Below are 12 crystals of space group P4/mmm. Their formation energy and mean nearest-neighbour distance come from calculations with PBE in Quantum ESPRESSO 7.5.

```
crystal	formation energy (eV/atom)	mean nearest-neighbour distance (Å)
Cs4RbBr2Cl3	-1.9091	3.650
MgHf2IN3	-1.2505	2.300
Ba2ZrTiO6	-3.1799	2.203
HfTiC2	-0.8798	2.251
GeSnS2	-0.2724	2.828
Sr2TaAlO6	-3.0109	2.102
Ba2SnPbO6	-1.8755	2.283
Mg2ZrHfO6	-2.5511	2.214
Sr2HfTiO6	-3.2285	2.149
SrTiAl2O6	-2.5804	1.977
FeRuSi4	-0.2715	2.338
Zr2AgSbO6	-2.0772	2.219
```

The mean nearest-neighbour distance and the formation energy tend to rise together. A crystal with a larger mean nearest-neighbour distance usually has a higher formation energy too. Compare Cs4RbBr2Cl3 with HfTiC2. The mean nearest-neighbour distance is larger for Cs4RbBr2Cl3 (3.650 Å) than for HfTiC2 (2.251 Å). But the formation energy of Cs4RbBr2Cl3 (-1.9091 eV/atom) is lower than that of HfTiC2 (-0.8798 eV/atom). For mean nearest-neighbour distance, HfTiC2 and Mg2ZrHfO6 are almost equal (2.251 Å and 2.214 Å). For formation energy, they are clearly apart (-0.8798 eV/atom and -2.5511 eV/atom).